For 14 crystals of space group R3m, I ran PBEsol calculations in VASP 6.6.1 and collected the formation energy, density and volume per atom in the table below. The mean atomic mass is given by the composition, so it does not come out of the calculations.

```
crystal       formation energy (eV/atom)  density (g/cm³)  volume per atom (Å³)  mean atomic mass (u)
SrTiO3                             -3.28            5.143                  11.8                 36.70
Sr3TiMoO8                          -2.86            4.615                  14.8                 41.13
Mg4Hg4Se3S5                        -0.74            5.319                  25.3                 81.05
SrAsH                              -0.73            4.226                  21.4                 54.52
CdHgO2                             -0.62            8.422                  17.0                 86.25
Al4InP5                            -0.48            2.932                  21.4                 37.76
Al2Ga5As6P                         -0.36            4.678                  22.4                 63.08
AlGa3TlAs5                         -0.21            5.601                  24.2                 81.51
ZnHg4Te5                           -0.18            7.521                  33.2                150.57
InCuTe2                            -0.18            6.105                  29.5                108.39
Al4Ga3Sb5As2                       -0.14            4.662                  27.4                 76.84
AlIn4Sb3P2                         -0.08            5.113                  29.7                 91.35
Si6GeC3                             0.29            3.325                  13.8                 27.72
AlB3Sb3As                           0.37            5.348                  19.4                 62.45
```

There is a tendency for the mean atomic mass to be higher where the volume per atom is larger. The trend breaks for Al2Ga5As6P and CdHgO2. Although Al2Ga5As6P has the larger volume per atom of the two (22.4 Å³ and 17.0 Å³), its mean atomic mass is lower, at 63.08 u against 86.25 u. The same happens with Al4Ga3Sb5As2 and AlGa3TlAs5. Although Al4Ga3Sb5As2 has the larger volume per atom, 27.4 Å³ against 24.2 Å³, its mean atomic mass of 76.84 u is lower than that of AlGa3TlAs5, which is 81.51 u. The extremes of the volume per atom are ZnHg4Te5 at 33.2 Å³ and SrTiO3 at 11.8 Å³.